**Calculated degree of spin polarisation near the Fermi level and maximum atomic spin moment for crystals that contain silicon**

Calculated with WC in SIESTA, the degree of spin polarisation near the Fermi level and maximum atomic spin moment of 12 crystals that contain silicon are collected in the table below. All calculations use structures previously relaxed with PBEsol.

| crystal | degree of spin polarisation (%) | max. spin moment of an atom (μB) |
|---|---|---|
| Nb3Co3Si2Ge (P-6) | 11 | 0.319 |
| La2NiSiO6 (P4/mmm) | 50 | 0.511 |
| Co3Pd2PtSi3 (Amm2) | 41 | 0.536 |
| Co3SiGe (Cmcm) | 10 | 0.555 |
| CoPd4PtSi3 (Pm) | 42 | 0.885 |
| MnSi (P2_13) | 41 | 0.965 |
| Co2ReSi (Heusler) | 48 | 1.018 |
| La2CoSiO6 (P4/mmm) | 69 | 1.487 |
| Fe3Si (Pm-3n) | 9 | 2.184 |
| Fe3Si (Fm-3m) | 12 | 2.460 |
| LaMnRuSi2 (I-4m2) | 11 | 2.532 |
| La2MnSiO6 (P4/mmm) | 67 | 3.034 |

The largest maximum atomic spin moment in the table belongs to La2MnSiO6, at 3.034 μB, and the smallest to Nb3Co3Si2Ge, at 0.319 μB. Sorting by the maximum atomic spin moment leaves the degree of spin polarisation near the Fermi level without a clear pattern. The 6 crystals that contain cobalt have a mean maximum atomic spin moment of 0.800 μB, the others one of 1.948 μB.